**Computed volume per atom, minimum direct gap and formation energy for crystals that contain zirconium**

We calculated the volume per atom, minimum direct gap and formation energy of 10 crystals that contain zirconium with PBEsol, using GPAW 26.7.0. The results are given in the table.

```
crystal	structure	volume per atom (Å³)	minimum direct gap (eV)	formation energy (eV/atom)
Zr2HfTiSe8	P-42m	22.61	0.3	-1.03
ZrHfS4	P2_1/c	21.60	0.3	-1.50
Zr2Co2BiSb	R3m	18.70	1.0	-0.68
MgZrF6	R-3	15.85	7.0	-3.70
MgZrO3	Amm2	14.04	2.5	-2.83
Zr2HfSnO8	C222	14.01	4.1	-3.04
KScZr2O6	I-42m	12.62	3.2	-3.13
Zr2HfSiO8	C2/m	11.34	2.6	-3.20
ZrHfO4	Pmmn	10.97	4.2	-3.53
Zr3TiO8	I-42m	10.85	3.5	-3.42
```

Of all entries, Zr2Co2BiSb has the highest formation energy (-0.68 eV/atom). MgZrF6 has the lowest (-3.70 eV/atom). Crystals with a higher formation energy mostly have a smaller minimum direct gap. The tendency does not hold for Zr2HfSnO8 and Zr2HfSiO8. Although the formation energy of Zr2HfSnO8 is higher (-3.04 eV/atom against -3.20 eV/atom), its minimum direct gap is larger (4.1 eV against 2.6 eV). Crystals that contain oxygen (6 of them) have a mean formation energy of -3.19 eV/atom, compared with -1.73 eV/atom for the others.